Calculations with revPBE+D3(BJ) in VASP provided the density, formation energy and mean nearest-neighbour distance of 8 crystals that contain indium, which are summarized in the table below.

```
crystal	structure	density (g/cm³)	formation energy (eV/atom)	mean nearest-neighbour distance (Å)
In2BSb3	P-3m1	7.3	0.315	2.88
In3Sb2As	Imm2	5.7	-0.023	2.70
Al2Ga3InSb6	P3m1	5.2	-0.024	2.66
AlInBiP	Pmm2	5.7	0.033	2.53
AlInSbP	Pmm2	4.6	-0.094	2.50
GaInS3	R-3	4.7	-0.706	2.43
AlGa2InS6	R3	4.3	-0.829	2.39
In2Ag3BiO6	C2/m	7.4	-0.905	2.13
```

The formation energy ranges from -0.905 eV/atom for In2Ag3BiO6 to 0.315 eV/atom for In2BSb3. There is a general tendency for the mean nearest-neighbour distance to be larger in crystals whose formation energy is higher. Not every pair follows the rule. For AlInBiP the formation energy is 0.033 eV/atom and for In3Sb2As it is -0.023 eV/atom, yet the mean nearest-neighbour distance of AlInBiP (2.53 Å) is smaller than that of In3Sb2As (2.70 Å).